# Density, formation energy and volume per atom of crystals of three elements

We calculated the density, formation energy and volume per atom of 9 crystals of three elements with PBE+D3. The calculations were run in CP2K. The results are in the table.

```
crystal            density (g/cm³)  formation energy (eV/atom)  volume per atom (Å³)
Si3Ge3N8 (R3)                  4.6                      −0.539                  10.6
AlNO4 (I-4)                    2.6                      −1.022                  11.0
Ga2InN3 (Cmc2_1)               6.3                      −0.332                  13.0
Na3Li5Se4 (P-43m)              2.8                      −1.162                  20.7
Ag2IBr (P4/mmm)                6.7                      −0.219                  26.2
InAgSe2 (I-42d)                5.7                      −0.437                  27.9
BaCd2S3 (Cmmm)                 4.5                      −1.000                  28.1
In4Te3S3 (Cm)                  5.5                      −0.511                  28.2
BaCa3O (Pm-3m)                 3.0                      −0.807                  29.9
```

There is a trend in the table. Crystals with a higher density tend to have a higher formation energy. The trend does not hold for Na3Li5Se4 and AlNO4. Na3Li5Se4 has a density of 2.8 g/cm³ and AlNO4 one of 2.6 g/cm³. Still, the formation energy of Na3Li5Se4 is lower: −1.162 eV/atom against −1.022 eV/atom.